Calculated substitution energy, distance to the site's neighbours, maximum atomic spin moment and change in volume per atom of cobalt-doped crystals

Using the unnamed code with PBEsol, we calculated the substitution energy, distance to the site's neighbours, maximum atomic spin moment and change in volume per atom of 7 cobalt-doped crystals. The table summarizes the values.

| crystal | crystal structure | defect | substitution energy (eV) | mean distance to neighbours (Å) | max. spin moment of an atom (μB) | change in volume (%) |
|---|---|---|---|---|---|---|
| Mn2AlB2 | Cmmm | Co-doped, cell of 25 atoms | 0.451 | 2.131 | 0.7 | 0.11 |
| ZnAl2O4 | spinel | Co-doped, cell of 28 atoms | 2.123 | 1.945 | 2.4 | −0.03 |
| MnFe2NiB2 | Fmm2 | Co-doped, cell of 36 atoms | 0.296 | 2.453 | 2.0 | −0.21 |
| Fe3Ni13 | P-6m2 | Co-doped, cell of 48 atoms | −0.024 | 2.455 | 2.8 | 0.05 |
| YCuO2 | R-3m | Co-doped, cell of 28 atoms | 0.935 | 1.768 | 1.8 | 0.03 |
| Rh | fcc | Co-doped, cell of 27 atoms | 0.289 | 2.647 | 1.5 | −0.71 |
| ZrNi2Si2 | I4/mmm | Co-doped, cell of 25 atoms | 0.172 | 2.237 | 0.1 | −0.18 |

The distance to the site's neighbours ranges from 1.768 Å for Co-doped YCuO2 to 2.647 Å for Co-doped Rh. In most cases, a larger distance to the site's neighbours goes together with a lower substitution energy. Comparing Co-doped ZnAl2O4 with Co-doped YCuO2 shows an exception. The distance to the site's neighbours of Co-doped ZnAl2O4 is larger (1.945 Å against 1.768 Å), while its substitution energy is higher (2.123 eV against 0.935 eV).

Defect energies are for neutral defects, with atoms exchanged with the pure elements.